Here we look at 10 crystals of four elements. Their maximum zone-centre phonon frequency without LO shift, minimum direct gap, formation energy and volume per atom, given in the table, come from calculations with PBE carried out in the unnamed code.

| crystal | structure | max. phonon at Γ, no LO shift (cm⁻¹) | minimum direct gap (eV) | formation energy (eV/atom) | volume per atom (Å³) |
|---|---|---|---|---|---|
| ZnPb2Se2S | I-4m2 | 224.4 | 1.0 | -0.4334 | 32.8 |
| SnPbSeS | R3m | 180.8 | 0.2 | -0.4873 | 27.6 |
| Tl2SnPbI6 | P4/mmm | 113.4 | 0.8 | -0.6167 | 49.9 |
| AlGaAg2S4 | I-4 | 410.1 | 1.4 | -0.6457 | 21.9 |
| SrZrAg2S4 | Cmm2 | 340.9 | 1.1 | -1.1164 | 22.6 |
| Na4MgTe2Cl2 | I4/mmm | 283.7 | 1.4 | -1.1890 | 26.4 |
| ZrTi2Pb3O9 | Cmm2 | 751.3 | 2.9 | -2.3631 | 14.3 |
| ZrHf2Pb3O9 | P-3m1 | 804.4 | 2.5 | -2.4556 | 14.6 |
| Sr2TiSnO6 | Pmm2 | 729.9 | 3.0 | -2.6393 | 13.1 |
| Ba4Zr5PbO15 | Cmmm | 746.3 | 3.4 | -3.1119 | 15.0 |

Of all the crystals in the table, Ba4Zr5PbO15 has the largest minimum direct gap, 3.4 eV, and SnPbSeS the smallest, 0.2 eV. Broadly speaking, the crystals with a larger minimum direct gap are those with a lower formation energy, though the link is a tendency rather than a rule. A case that runs against it is ZnPb2Se2S, whose minimum direct gap of 1.0 eV exceeds the 0.2 eV of SnPbSeS, while its formation energy of -0.4334 eV/atom is higher than the value for SnPbSeS, -0.4873 eV/atom. The 4 crystals that contain oxygen have a mean minimum direct gap of 3.0 eV, while the others average 1.0 eV.